**Table of minimum direct gaps for crystals of space group Cc**

The following table holds the minimum direct gaps of 14 crystals of space group Cc. The values come from calculations in GPAW with PBEsol. The mean atomic mass is taken from the formula, not calculated.

| crystal | minimum direct gap (eV) | mean atomic mass (u) |
|---|---|---|
| ZnP2O6 | 4.9 | 25 |
| TiSnO4 | 4.0 | 38 |
| AlB2N3 | 3.4 | 15 |
| Hf2N2O | 2.3 | 80 |
| Zr2N2O | 2.0 | 45 |
| ZrSi2N4 | 1.9 | 29 |
| Cd4SiS6 | 1.4 | 61 |
| Cd4GeS6 | 1.3 | 65 |
| LiAgSe3C | 1.3 | 61 |
| GaInS3 | 1.2 | 56 |
| Cd4SnS6 | 1.1 | 69 |
| ScSbSe3 | 0.9 | 81 |
| BaPCl | 0.7 | 68 |
| Cu2SiSe3 | 0.3 | 65 |

Ordering the crystals by minimum direct gap shows that the mean atomic mass is generally lower where the minimum direct gap is larger. Hf2N2O and GaInS3 depart from this tendency. The minimum direct gap of Hf2N2O is larger (2.3 eV against 1.2 eV), but its mean atomic mass is higher (80 u against 56 u). Of all entries, ZnP2O6 has the largest minimum direct gap (4.9 eV) and Cu2SiSe3 the smallest minimum direct gap (0.3 eV). The series Cd4SiS6 1.4 eV, Cd4GeS6 1.3 eV, Cd4SnS6 1.1 eV varies a single element down its group. Each step lowers the minimum direct gap. The mean minimum direct gap is 3.3 eV among the 4 crystals that contain oxygen and 1.4 eV among the others.